Computed volume per atom and density for crystals of two elements

For 21 crystals of two elements, the following table gives the volume per atom and density as calculated with PBE in VASP. We did not calculate the mean atomic mass. It is simply worked out from the chemical formula.

| crystal | mean atomic mass (u) | volume per atom (Å³) | density (g/cm³) |
|---|---|---|---|
| Be2P (P-6m2) | 16.33 | 14.1 | 1.9 |
| Ca2Y (R-3m) | 56.35 | 38.0 | 2.5 |
| Ca2O3 (Pn-3m) | 25.63 | 16.0 | 2.7 |
| ScAl3 (R-3m) | 31.48 | 18.0 | 2.9 |
| Sr2P (rutile) | 68.74 | 39.1 | 2.9 |
| Si5O (F-43m) | 26.07 | 14.5 | 3.0 |
| GaH3 (Cmmm) | 18.19 | 9.2 | 3.3 |
| TeF3 (P4/mmm) | 46.15 | 22.6 | 3.4 |
| MoH4 (P-1) | 20.00 | 9.2 | 3.6 |
| CaAs2 (Pmmm) | 63.31 | 25.3 | 4.2 |
| Ti2C (P-4m2) | 35.91 | 13.2 | 4.5 |
| InP (Pm-3m) | 72.90 | 25.3 | 4.8 |
| Sr3Ta (Cu3Au type) | 110.95 | 36.9 | 5.0 |
| Sn4Te (P4/mmm) | 120.49 | 38.2 | 5.2 |
| SnTe3 (I4mm) | 125.38 | 33.0 | 6.3 |
| BeTe2 (I4_1/amd) | 88.07 | 22.9 | 6.4 |
| SnSe3 (Fm-3m) | 88.91 | 22.4 | 6.6 |
| Cu4W (P6/mmm) | 87.60 | 21.0 | 6.9 |
| HgTe (zinc blende) | 164.09 | 36.8 | 7.4 |
| PdRh2 (fluorite) | 104.08 | 17.2 | 10.1 |
| CrW (WC type) | 117.92 | 14.8 | 13.3 |

If you sort the crystals by mean atomic mass, the density generally climbs along with it, if not at every single step. Not every crystal fits, though. Ca2Y has a higher mean atomic mass than MoH4 (56.35 u against 20.00 u), yet a lower density (2.5 g/cm³ against 3.6 g/cm³). For Ca2Y, the volume per atom is 38.0 Å³, while for MoH4 it is 9.2 Å³. That difference explains why Ca2Y is less dense than MoH4 despite its heavier atoms, since density is the mean atomic mass divided by the volume per atom. No crystal here goes above the density of CrW, which is 13.3 g/cm³, or below that of Be2P, which is 1.9 g/cm³.